Shear modulus and elastic constant C33 of crystals of space group R3 that contain oxygen

Using Quantum ESPRESSO 7.5, the shear modulus and elastic constant C33 of the 7 crystals of space group R3 that contain oxygen collected in this table were computed with PBEsol. Mean atomic masses were obtained from the formulas and are not outputs of the calculations.

```
crystal,mean atomic mass (u),shear modulus (GPa),C33 (GPa)
LiHgAs3O6,48.0,11,57.3
Y3AlO6,39.0,70,179.6
MgZnSn2O6,42.3,64,219.6
NaLiTa2O6,48.8,82,242.8
Li2TaSbO6,41.3,104,285.7
ScAlGa2O6,30.7,96,314.6
Al3InO6,29.2,116,356.1
```

In most cases, a higher shear modulus goes together with a higher elastic constant C33. One deviation concerns Y3AlO6 and MgZnSn2O6, where the shear modulus is higher for Y3AlO6 (70 GPa, compared with 64 GPa for MgZnSn2O6) but the elastic constant C33 of Y3AlO6 (179.6 GPa) is lower than that of MgZnSn2O6 (219.6 GPa). The lowest shear modulus is found for LiHgAs3O6 (11 GPa), the highest shear modulus for Al3InO6 (116 GPa).